### Computed mean nearest-neighbour distance and density for crystals that contain silicon

Using Tersoff in LAMMPS, we calculated the mean nearest-neighbour distance and density of 8 crystals that contain silicon, and the results are listed below. For mean atomic mass, the formula is all that is needed, so this column is not a calculated property.

```
crystal        mean atomic mass (u)  mean nearest-neighbour distance (Å)  density (g/cm³)
Si3Ge5 (R3m)                     56                                 2.40            4.299
SiGe (C2/c)                      50                                 2.38            3.930
Si3Ge2 (R3m)                     46                                 2.38            3.627
Si9Ge5 (Imm2)                    44                                 2.38            3.494
Si4Ge (Cm)                       37                                 2.36            2.994
Si5Ge (P2/m)                     36                                 2.36            2.885
Si7C (Amm2)                      26                                 2.12            2.522
Si5C3 (Cm)                       22                                 1.84            2.942
```

The largest mean nearest-neighbour distance in the table belongs to Si3Ge5 (2.40 Å). The smallest mean nearest-neighbour distance belongs to Si5C3 (1.84 Å). In most cases, the crystals with a larger mean nearest-neighbour distance also show a higher mean atomic mass. Despite nearly matching mean nearest-neighbour distance (2.38 Å for SiGe, 2.36 Å for Si5Ge), the two differ clearly in mean atomic mass, with 50 u and 36 u.